Point defects in crystals that contain gallium: distance to the site's neighbours and change in volume per atom

The distance to the site's neighbours and change in volume per atom of 13 point defects in crystals that contain gallium are given in the table. All of them were obtained from calculations with PET-OMAD-S in UPET.

| crystal | crystal structure | defect | mean distance to neighbours (Å) | change in volume (%) |
|---|---|---|---|---|
| GaInSe2 | Pmn2_1 | 25% Pb | 2.896 | −1.6 |
| GaInSb2 | P-4m2 | 12.5% Ge | 2.686 | −0.9 |
| AlGaIn2Sb4 | P-4m2 | Si-doped, cell of 32 atoms | 2.634 | −0.3 |
| AlGa2As2N | Imm2 | Bi-doped, cell of 30 atoms | 2.600 | 2.2 |
| Al2Ga3SbAs4 | R3m | 8.33% Se | 2.568 | 0.2 |
| Al2GaBSb4 | P3m1 | Zn-doped, cell of 32 atoms | 2.562 | −0.6 |
| Al2GaP3 | Cm | Sn-doped, cell of 24 atoms | 2.503 | 1.7 |
| Ga2In3As5 | R3m | Ge-doped, cell of 30 atoms | 2.474 | −1.2 |
| AlGa2P3 | Imm2 | 16.7% S | 2.434 | 0.5 |
| GaCuSe2 | I-42d | Zn-doped, cell of 32 atoms | 2.428 | −0.4 |
| GaCuSn2O6 | R3 | Pb-doped, cell of 40 atoms | 2.414 | 3.8 |
| Ga3AlAs4 | Pmm2 | 8.33% Si | 2.394 | −0.5 |
| GaInAsP | Cm | Si-doped, cell of 36 atoms | 2.312 | −1.8 |

The change in volume per atom does not follow the distance to the site's neighbours in any obvious way in this set. The distance to the site's neighbours is almost identical for AlGa2P3 with 16.7% S and Pb-doped GaCuSn2O6, at 2.434 Å and 2.414 Å. Their change in volume per atom is not: 0.5 % for AlGa2P3 with 16.7% S and 3.8 % for Pb-doped GaCuSn2O6. If you separate out the 5 crystals that contain indium, their mean change in volume per atom is −1.2 %, compared with 0.9 % for the rest.